This table gives calculated mean nearest-neighbour distance, effective hole mass and formation energy of 11 crystals that contain oxygen. The calculations were done with r2SCAN in VASP.

```
crystal            mean nearest-neighbour distance (Å)  hole mass (mₑ)  formation energy (eV/atom)
MgCdSnO3 (Pmm2)                                   2.02            1.31                      −1.662
Sr4As2O (I4/mmm)                                  2.74            0.43                      −1.866
ZrSn3O8 (Immm)                                    2.07            1.61                      −2.341
Zr2SnPb3O9 (Amm2)                                 2.10            0.83                      −2.384
TaVMoO8 (Cm)                                      1.79            2.25                      −2.523
Ca2SO (P4/mmm)                                    2.67            0.80                      −2.558
Al3InO6 (Pm)                                      1.83            2.86                      −2.716
ZrHfGe2O8 (Pm)                                    1.84            2.36                      −2.742
NbAlO4 (P2_1/c)                                   1.91            1.58                      −2.902
TiSiO4 (I-4m2)                                    1.80            3.61                      −3.057
LiYO2 (P6_3/mmc)                                  1.90            1.39                      −3.119
```

In general, the effective hole mass decreases as the mean nearest-neighbour distance increases, though not in every case. Compare ZrSn3O8 and LiYO2. With 2.07 Å, the mean nearest-neighbour distance of ZrSn3O8 is larger than the 1.90 Å of LiYO2, yet its effective hole mass, 1.61 mₑ, is larger than 1.39 mₑ. No crystal in the table exceeds the mean nearest-neighbour distance of Sr4As2O, 2.74 Å, and none falls below that of TaVMoO8, 1.79 Å. Similar mean nearest-neighbour distance does not mean similar effective hole mass: TaVMoO8 and TiSiO4 have mean nearest-neighbour distances of 1.79 Å and 1.80 Å, yet effective hole masses of 2.25 mₑ and 3.61 mₑ.